### The band gap, electron affinity and ionisation energy of sheets that contain sulfur

The table below lists the band gap, electron affinity and ionisation energy of 9 sheets that contain sulfur, all of which were calculated with PBE0@PBE in GPAW 26.7.0. Before these calculations, the crystal structures had been relaxed with rev-vdW-DF2.

| crystal | form | band gap (eV) | electron affinity (eV) | ionisation energy (eV) |
|---|---|---|---|---|
| GeS | 4 layers | 2.56 | 3.0 | 5.6 |
| W2SeS3 | 4 layers | 2.19 | 3.2 | 5.4 |
| GeSnSeS | 2 layers | 1.91 | 3.3 | 5.2 |
| WS2 | 4 layers | 2.30 | 3.4 | 5.7 |
| WMoS4 | 2 layers | 2.53 | 3.5 | 6.0 |
| SnPS3 | single layer | 2.98 | 3.5 | 6.5 |
| MoS2 | 2 layers | 2.54 | 3.5 | 6.1 |
| ZrSeS | 2 layers | 2.18 | 4.5 | 6.6 |
| PtSnS4 | 2 layers | 2.49 | 4.5 | 7.0 |

On the whole, crystals with a higher ionisation energy also tend to have a larger electron affinity, although the trend is not without exceptions. The comparison between GeS and GeSnSeS runs the other way. Although the ionisation energy of GeS is higher, at 5.6 eV against 5.2 eV, its electron affinity is smaller, at 3.0 eV against 3.3 eV.